## Computed values of volume per atom and density for crystals of two elements

The following table contains volume per atom and density for 8 crystals of two elements. The values were calculated with ABACUS at the B86bPBE level. No calculation is required for the mean atomic mass, which is determined by the formula.

| crystal | volume per atom (Å³) | density (g/cm³) | mean atomic mass (u) |
|---|---|---|---|
| InP (zinc blende) | 26.36 | 4.6 | 72.9 |
| ZnSe (zinc blende) | 23.73 | 5.1 | 72.2 |
| LiF (rock salt) | 8.45 | 2.5 | 13.0 |
| MgO (rock salt) | 9.66 | 3.5 | 20.2 |
| PbTe (rock salt) | 35.69 | 7.8 | 167.4 |
| BaO (rock salt) | 21.96 | 5.8 | 76.7 |
| GaAs (zinc blende) | 23.95 | 5.0 | 72.3 |
| HgTe (zinc blende) | 37.16 | 7.3 | 164.1 |

Where the volume per atom is larger, the mean atomic mass is, as a rule, higher too. Against this trend, the mean atomic mass of GaAs (72.3 u) is lower than that of BaO (76.7 u), even though the volume per atom of GaAs (23.95 Å³) is larger than that of BaO (21.96 Å³). When the 4 crystals that have the rock-salt structure are taken separately, their mean volume per atom is 18.94 Å³, against 27.80 Å³ for all others. Of all entries, the volume per atom is largest for HgTe (37.16 Å³) and smallest for LiF (8.45 Å³).